For 7 crystals of space group R-3m that contain nitrogen, lattice parameter a, effective electron mass and density were computed using PBE+D3(BJ) in VASP, and the results are collected below.

```
crystal    a (Å)  electron mass (mₑ)  density (g/cm³)
HfNCl     3.5643               0.959              7.5
HfBrN     3.5991               0.956              8.3
ZrNCl     3.6016               0.852              4.5
ZrBrN     3.6348               0.850              5.5
HfIN      3.6738               1.016              8.7
ZrIN      3.7069               0.889              6.2
Si3Ge3N8  5.6572               0.352              5.3
```

At 1.016 mₑ, the effective electron mass of HfIN is the largest in the set, while Si3Ge3N8 sits at the bottom with 0.352 mₑ. In general, effective electron mass and density go up together here, with a few departures. HfNCl and HfBrN go against this: HfNCl has the larger effective electron mass (0.959 mₑ against 0.956 mₑ), yet its density is lower, 7.5 g/cm³ against 8.3 g/cm³. Splitting the table, the 3 crystals that contain hafnium give a mean effective electron mass of 0.977 mₑ, and the remaining ones 0.736 mₑ.